# Data on density, volume per atom and lattice parameter c for crystals of space group R-3 that contain hydrogen

Using UPET 0.3.1 with PET-OMAD-S, we calculated the density, volume per atom and lattice parameter c of 8 crystals of space group R-3 that contain hydrogen, and the results are collected in the table. Mean atomic mass is not a calculated result but follows from the chemical formula.

```
crystal,density (g/cm³),volume per atom (Å³),mean atomic mass (u),c (Å)
Li3AlH6,1.05,8.5,5.4,9.4032
ZrMoH2O6,5.26,9.0,28.5,14.3770
MoSnH2O6,5.88,8.8,31.3,14.1378
ZrWH2O6,6.84,9.1,37.3,14.4162
MoPbH2O6,7.09,9.4,40.1,14.4734
CdPtH6,7.20,9.0,39.2,11.9478
WSnH2O6,7.50,8.9,40.1,14.1881
HfWH2O6,8.54,8.9,46.0,14.3072
```

At 9.4 Å³, the volume per atom of MoPbH2O6 is the largest listed. Li3AlH6 sits at the other end with 8.5 Å³. In general, a larger lattice parameter c goes with a larger volume per atom in this table. For WSnH2O6 (lattice parameter c 14.1881 Å, volume per atom 8.9 Å³) and CdPtH6 (lattice parameter c 11.9478 Å, volume per atom 9.0 Å³), the tendency fails: the larger lattice parameter c belongs to WSnH2O6, yet its volume per atom is smaller.